For 19 crystals that contain magnesium, the band gaps given below were obtained from PBEsol calculations carried out in FLEUR. Prior to these calculations, all structures were relaxed with LDA. Of the quantities in the table, the mean atomic mass alone is fixed by the formula and is not a calculated result.

```
crystal     structure  band gap (eV)  mean atomic mass (u)
MgZnF4           Cmmm           5.00                    28
MgZnO2           R-3m           2.81                    30
Mg2PbPBr3      P4/mmm           0.00                    75
MgZn2S3          P3m1           2.41                    42
MgZnO2           P3m1           1.80                    30
MgTiO3            R-3           3.66                    24
MgO         rock salt           4.98                    20
LuMg        CsCl type           0.00                   100
Mg2GePBr3      P4/mmm           0.00                    56
MgAl7            R-3m           0.00                    27
MgZnO2         P4/mmm           1.75                    30
MgGeO3            R-3           4.21                    29
MgZn2O3          P3m1           1.27                    34
MgZnSeS          P3m1           1.99                    50
MgSc        CsCl type           0.00                    35
MgZnCd2Te4        I-4           1.28                   103
MgZnSe2           R3m           1.68                    62
MgS          wurtzite           3.45                    28
Na2MgHg      P6_3/mmc           0.00                    68
```

Mean atomic mass and band gap are negatively correlated in this set: crystals whose mean atomic mass is higher mostly have a smaller band gap. Compared with MgAl7, MgZn2S3 combines a higher mean atomic mass (42 u versus 27 u) with a larger band gap (2.41 eV versus 0.00 eV), contrary to the tendency stated above. The mean band gap is 2.93 eV for the 7 crystals that contain oxygen and 1.32 eV for all other crystals in the table.

Calculations such as these cannot establish that every crystal listed can be made. Some of them exist only on paper.